We list below the density and band gap of 11 crystals that contain bromine. None of these numbers is measured: all come from PBEsol calculations run in VASP 6.6.1.

| crystal | density (g/cm³) | band gap (eV) |
|---|---|---|
| K5BrCl4 (R-3m) | 2.21 | 4.538 |
| CaBr2 (rutile) | 3.38 | 4.354 |
| KBr (P6_3/mmc) | 2.26 | 4.197 |
| TiZnBr6 (R-3) | 4.86 | 1.039 |
| Sc3C2Br (P-3m1) | 4.30 | 0.430 |
| Ag2IBr (P4/mmm) | 7.05 | 0.229 |
| RbAu3IBrCl2 (P4/mmm) | 7.37 | 0.000 |
| Fe2AsBr (P-6m2) | 6.74 | 0.000 |
| BaSrFe4P3Br3 (Amm2) | 5.08 | 0.000 |
| Cu2AuBr3 (P3m1) | 6.63 | 0.000 |
| Cs2Cu2Br3Cl3 (Cm) | 4.38 | 0.000 |

The density and the band gap tend to move in opposite directions: crystals with a higher density usually have a smaller band gap. One exception: Ag2IBr has a higher density than BaSrFe4P3Br3 (7.05 g/cm³ against 5.08 g/cm³), while its band gap is larger (0.229 eV against 0.000 eV). Keep in mind that PBEsol tends to give band gaps below those found in measurements.